**Surface energy, ionisation energy, minimum direct gap and electron affinity of films that contain fluorine**

In the table below, 10 films that contain fluorine are listed together with their surface energy, ionisation energy, minimum direct gap and electron affinity, which were calculated with PBE using SIESTA 5.4.2.

| crystal | crystal structure | film | surface energy (J/m²) | ionisation energy (eV) | minimum direct gap (eV) | electron affinity (eV) |
|---|---|---|---|---|---|---|
| PbF2(111) | fluorite | 3.5 Å | 0.37 | 6.7 | 4.215 | 3.10 |
| Cs2ScInF6(110) | Fm-3m | 13.4 Å | 0.20 | 5.3 | 4.046 | 1.34 |
| HfNF(001) | P-1 | 5.3 Å | 1.21 | 4.8 | 2.350 | 2.55 |
| CdF2(111) | fluorite | 9.5 Å | 0.47 | 8.0 | 3.410 | 4.92 |
| YOF(0001) | R-3m | 6.3 Å | 1.04 | 6.1 | 5.297 | 1.10 |
| Cs2SiF6(110) | Fm-3m | 6.3 Å | 0.18 | 7.5 | 6.977 | 0.52 |
| CaF2(111) | fluorite | 6.2 Å | 0.49 | 7.6 | 7.245 | 0.65 |
| Na3Ag2F5(010) | Immm | 9.7 Å | 0.30 | 4.8 | 1.566 | 3.30 |
| YF3(10-10) | P-3m1 | 6.8 Å | 0.34 | 8.7 | 7.370 | 1.52 |
| LaTaN2F2(110) | Cmc2_1 | 7.5 Å | 0.90 | 4.6 | 2.763 | 1.88 |

The largest electron affinity in the table is found for CdF2(111) (4.92 eV), the smallest for Cs2SiF6(110) (0.52 eV). For most entries, a larger minimum direct gap is accompanied by a smaller electron affinity. PbF2(111) and LaTaN2F2(110) run against this tendency. Although PbF2(111) has the larger minimum direct gap (4.215 eV, compared with 2.763 eV for LaTaN2F2(110)), its electron affinity of 3.10 eV is larger than the 1.88 eV of LaTaN2F2(110).